## Calculated static permittivity, longitudinal speed of sound, Debye temperature and Poisson's ratio of crystals that contain gallium

For 12 crystals that contain gallium, the static permittivity, longitudinal speed of sound, Debye temperature and Poisson's ratio were calculated with PBEsol using VASP 6.6.1, and the results are collected in the table below.

```
crystal,static relative permittivity,longitudinal speed of sound (km/s),elastic Debye temperature (K),Poisson's ratio
LiGaC (half-Heusler),14.8,7.8,767,0.13
GaInS2 (Pmn2_1),16.8,3.8,273,0.21
Sc2Al2GaN5 (R-3m),38.8,9.6,890,0.22
Ga2In2SeS3 (Pm),19.2,3.7,257,0.22
LiGaC (P6_3/mmc),129.4,5.9,493,0.25
Y2AlGaO6 (R3),25.2,6.8,581,0.26
Sc2GaIn3N6 (C2/m),50.9,7.0,573,0.27
ScGa2In3N6 (C2/m),54.7,6.7,551,0.27
Mg2AlGa3O8 (R-3m),9.6,7.8,636,0.30
Zn2GaIn3O8 (R-3m),11.8,6.1,452,0.32
Sc3Ga5N8 (I-4m2),11.9,7.1,505,0.34
YAl2GaN4 (Cm),11.2,7.3,514,0.34
```

The longitudinal speed of sound ranges from 3.7 km/s for Ga2In2SeS3 to 9.6 km/s for Sc2Al2GaN5. The longitudinal speed of sound and the Debye temperature tend to increase together: crystals with a higher longitudinal speed of sound mostly show a higher Debye temperature. Compared with Y2AlGaO6, YAl2GaN4 has the higher longitudinal speed of sound (7.3 km/s against 6.8 km/s) and nevertheless the lower Debye temperature (514 K against 581 K), contrary to the tendency. A further exception is found for Sc3Ga5N8 and ScGa2In3N6. Although Sc3Ga5N8 has the higher longitudinal speed of sound (7.1 km/s against 6.7 km/s), its Debye temperature of 505 K is lower than that of ScGa2In3N6, which is 551 K.